For 16 films that contain scandium I computed mean nearest-neighbour distance and surface energy at the PET-OMAD-S level in UPET 0.3.1. The table gives the values.

```
crystal          crystal structure    film  mean nearest-neighbour distance (Å)  surface energy (J/m²)
ScTlS2(11-20)             P6_3/mmc   5.7 Å                               2.5800                    0.7
Mg2Sc(10-10)              P6_3/mmc   5.5 Å                               3.1109                    0.8
LuScAlN3(010)                 Imm2   4.5 Å                               2.0921                    0.9
Sc2ZnPb(110)                P4/mmm   9.8 Å                               2.8895                    0.9
ScCu(010)                     Cmcm   4.9 Å                               2.6057                    1.1
ScAg2(110)                  I4/mmm   5.0 Å                               2.8121                    1.2
ScZrGa2Ge2(010)               Amm2   5.8 Å                               2.7491                    1.4
ScN(001)                 rock salt  11.3 Å                               2.1869                    1.4
Sc2Al(10-10)              P6_3/mmc   8.4 Å                               2.8511                    1.5
ScVNO(11-20)                   R3m   6.0 Å                               1.9655                    2.1
Y2ScGaN4(11-20)                R3m   4.9 Å                               2.1062                    2.3
Sc3AlN4(010)                  C2/m   6.2 Å                               1.9825                    2.6
Sc2InN3(10-10)               P-3m1   5.6 Å                               2.0438                    2.8
Sc3In2N5(100)                 C2/m  18.6 Å                               2.1621                    2.8
ScNbC2(11-20)                 R-3m   6.3 Å                               2.0782                    3.0
YSc2N3(10-10)                P-3m1   5.6 Å                               2.0232                    3.0
```

As a rule, the surface energy is lower where the mean nearest-neighbour distance is larger, though not in every case. Sc2Al(10-10) and LuScAlN3(010) are an exception. Sc2Al(10-10) has the larger mean nearest-neighbour distance (2.8511 Å against 2.0921 Å). Yet its surface energy is higher, at 1.5 J/m² against 0.9 J/m². A pair with similar mean nearest-neighbour distance but distinct surface energy is LuScAlN3(010) (2.0921 Å, 0.9 J/m²) and ScNbC2(11-20) (2.0782 Å, 3.0 J/m²).